The table contains 8 crystals that contain aluminium. For each crystal it shows the formation energy and Fermi velocity, calculated with HSE06 in VASP 6.6.1.

```
crystal     structure  formation energy (eV/atom)  mean Fermi velocity (×10⁵ m/s)
Al3W           I4/mmm                      −0.108                           5.781
Al2Cu          I4/mmm                      −0.089                          14.088
Al2Co    antifluorite                      −0.098                           7.838
Al2Pt    antifluorite                      −1.014                          12.100
Al2Ir    antifluorite                      −0.812                          10.112
AlPd3      Cu3Au type                      −0.752                           5.783
TiAl3          I4/mmm                      −0.445                           7.139
Al2Ru    antifluorite                      −0.421                           9.700
```

In this table, the formation energy and the Fermi velocity show no clear relation. Among these crystals, the Fermi velocity ranges from 5.781 ×10⁵ m/s for Al3W to 14.088 ×10⁵ m/s for Al2Cu.